Distance to the site's neighbours and change in volume per atom of point defects in crystals that contain selenium

This entry holds the distance to the site's neighbours and change in volume per atom of 8 point defects in crystals that contain selenium, as calculated with PET-OMat-S+D3(BJ) in UPET.

```
crystal    crystal structure                                            defect  mean distance to neighbours (Å)  change in volume (%)
Ga4TeSe3                P3m1                                          8.33% Cl                           2.5925                  0.79
Sb2SeSI2              P2_1/m                                          12.5% Pb                           3.0761                  0.78
WSe2                P6_3/mmc  6.25% Br, +1% biaxial strain in the (0001) plane                           2.6014                  0.39
InSe                     R3m                         S-doped, cell of 28 atoms                           2.5536                 -0.69
GaSe                P6_3/mmc                                          6.25% Bi                           2.7033                  2.14
Sb4Te3Se3                 Pm                        As-doped, cell of 40 atoms                           2.9691                 -1.43
In4TeSeS2                R3m                        As-doped, cell of 32 atoms                           2.6050                 -1.59
Se                    P3_221                                          1.85% Te                           2.6242                  0.47
```

Across these crystals, the change in volume per atom does not follow the distance to the site's neighbours in any obvious way. A pair close in distance to the site's neighbours but not in change in volume per atom is WSe2 with 6.25% Br and As-doped In4TeSeS2: distance to the site's neighbours 2.6014 Å and 2.6050 Å, change in volume per atom 0.39 % and -1.59 %.